### Table of mean nearest-neighbour distance, density of states near the Fermi level and layer spacing for sheets that contain sulfur

Calculations with r2SCAN+D3(BJ) in the unnamed code give the mean nearest-neighbour distance, density of states near the Fermi level and layer spacing of the 19 sheets that contain sulfur shown in the table.

<table>
<tr><th>crystal</th><th>form</th><th>mean nearest-neighbour distance (Å)</th><th>DOS within 0.2 eV of the Fermi level (states/eV per atom)</th><th>layer spacing (Å)</th></tr>
<tr><td>VS2</td><td>2 layers</td><td>2.3358</td><td>0.738</td><td>5.80</td></tr>
<tr><td>NbW2S6</td><td>2 layers</td><td>2.4097</td><td>0.310</td><td>6.06</td></tr>
<tr><td>TaTeS</td><td>2 layers</td><td>2.5770</td><td>0.899</td><td>6.58</td></tr>
<tr><td>TaVS5</td><td>2 layers</td><td>2.2291</td><td>0.207</td><td>8.56</td></tr>
<tr><td>NbSnSeS3</td><td>2 layers</td><td>2.4758</td><td>0.169</td><td>5.91</td></tr>
<tr><td>NbWSe2S2</td><td>3 layers</td><td>2.4585</td><td>0.462</td><td>6.20</td></tr>
<tr><td>TaWMoS6</td><td>2 layers</td><td>2.4091</td><td>0.288</td><td>6.07</td></tr>
<tr><td>ReMoSeS3</td><td>3 layers</td><td>2.3997</td><td>0.504</td><td>6.26</td></tr>
<tr><td>NbS2</td><td>4 layers</td><td>2.4729</td><td>0.896</td><td>6.11</td></tr>
<tr><td>ReW2MoS8</td><td>2 layers</td><td>2.3908</td><td>0.362</td><td>6.14</td></tr>
<tr><td>Nb2PdSe2S4</td><td>2 layers</td><td>2.4261</td><td>0.165</td><td>5.97</td></tr>
<tr><td>TiSeS</td><td>2 layers</td><td>2.4570</td><td>0.138</td><td>5.93</td></tr>
<tr><td>NbSnS4</td><td>4 layers</td><td>2.4816</td><td>0.425</td><td>5.77</td></tr>
<tr><td>Nb2W2MoS10</td><td>2 layers</td><td>2.4111</td><td>0.329</td><td>6.05</td></tr>
<tr><td>TaS2</td><td>5 layers</td><td>2.4645</td><td>0.515</td><td>5.94</td></tr>
<tr><td>HfTaNb2S8</td><td>2 layers</td><td>2.4683</td><td>0.358</td><td>5.89</td></tr>
<tr><td>Hf2Te3S</td><td>2 layers</td><td>2.6992</td><td>0.135</td><td>7.03</td></tr>
<tr><td>NbMoS4</td><td>2 layers</td><td>2.4194</td><td>0.457</td><td>6.03</td></tr>
<tr><td>NbWSeS3</td><td>2 layers</td><td>2.4369</td><td>0.425</td><td>6.12</td></tr>
</table>

At one end of the density of states near the Fermi level range stands TaTeS with 0.899 states/eV per atom. At the other end stands Hf2Te3S with 0.135 states/eV per atom. The density of states near the Fermi level and the layer spacing show no clear relation in this table.